## Crystals of space group Fm-3m: minimum direct gap and effective electron mass

For 11 crystals of space group Fm-3m, the table gives the minimum direct gap and effective electron mass. The calculations used SCAN as implemented in GPAW. The structures used here had been relaxed with r2SCAN. The column for mean atomic mass is derived from the formula alone.

```
crystal	minimum direct gap (eV)	mean atomic mass (u)	electron mass (mₑ)
Na3GaF6	6.40	25.3	0.6
Na3ScF6	6.52	22.8	0.6
Na3AlF6	6.95	21.0	0.6
K2NaRhF6	2.71	31.8	2.0
Cs2SnBr6	1.78	96.0	0.4
NaTl2RhF6	2.43	64.9	0.9
Cs2SnF6	6.65	55.4	0.7
Cs2GeH6	2.31	38.3	0.4
Rb2NaRhF6	2.66	41.1	2.0
Na3InF6	5.64	29.8	0.6
Cs2SnCl6	3.15	66.4	0.6
```

At 6.95 eV, the minimum direct gap of Na3AlF6 is the largest in the set. The minimum direct gap of Cs2SnBr6 is the smallest, at 1.78 eV. Crystals with a higher mean atomic mass mostly have a smaller minimum direct gap. For Cs2SnCl6 and Cs2GeH6 the order is not as expected. Cs2SnCl6 has a higher mean atomic mass (66.4 u against 38.3 u) and a larger minimum direct gap (3.15 eV against 2.31 eV). Cs2SnF6 and K2NaRhF6 likewise depart from the trend. Of the two, Cs2SnF6 has the higher mean atomic mass (55.4 u and 31.8 u). The minimum direct gap of Cs2SnF6 (6.65 eV) is nonetheless larger than that of K2NaRhF6 (2.71 eV). Down the group, the minimum direct gap falls at each step: Cs2SnF6 6.65 eV, Cs2SnCl6 3.15 eV, Cs2SnBr6 1.78 eV. The 8 crystals that contain fluorine have a mean minimum direct gap of 5.00 eV. The others have a mean of 2.41 eV.